### Calculated minimum optical phonon frequency, lattice parameter a and shear modulus of crystals of space group R3

The table holds calculated minimum optical phonon frequency, lattice parameter a and shear modulus for 9 crystals of space group R3. The method was rigid-ion Morse, and the program was LAMMPS.

```
crystal,min. optical phonon at Γ (cm⁻¹),a (Å),shear modulus (GPa)
Cr3FeO6,229.06,4.9903,115
CrFe3O6,218.00,4.9657,113
ScAl3O6,238.66,4.8841,112
CrCuSn2O6,77.33,5.2004,83
Ti2CoNiO6,153.20,5.0869,78
ZrTiNi2O6,158.28,5.2250,74
Mg2ZrTiO6,207.28,5.2497,71
MgZn5O6,115.20,5.6400,37
CaZn5O6,108.86,5.8382,34
```

ScAl3O6 has the highest minimum optical phonon frequency in the table, 238.66 cm⁻¹. The lowest minimum optical phonon frequency belongs to CrCuSn2O6, with 77.33 cm⁻¹. There is a trend. A higher minimum optical phonon frequency tends to go with a smaller lattice parameter a. Mg2ZrTiO6 has a higher minimum optical phonon frequency than CrCuSn2O6 (207.28 cm⁻¹ against 77.33 cm⁻¹). Yet its lattice parameter a is larger: 5.2497 Å against 5.2004 Å.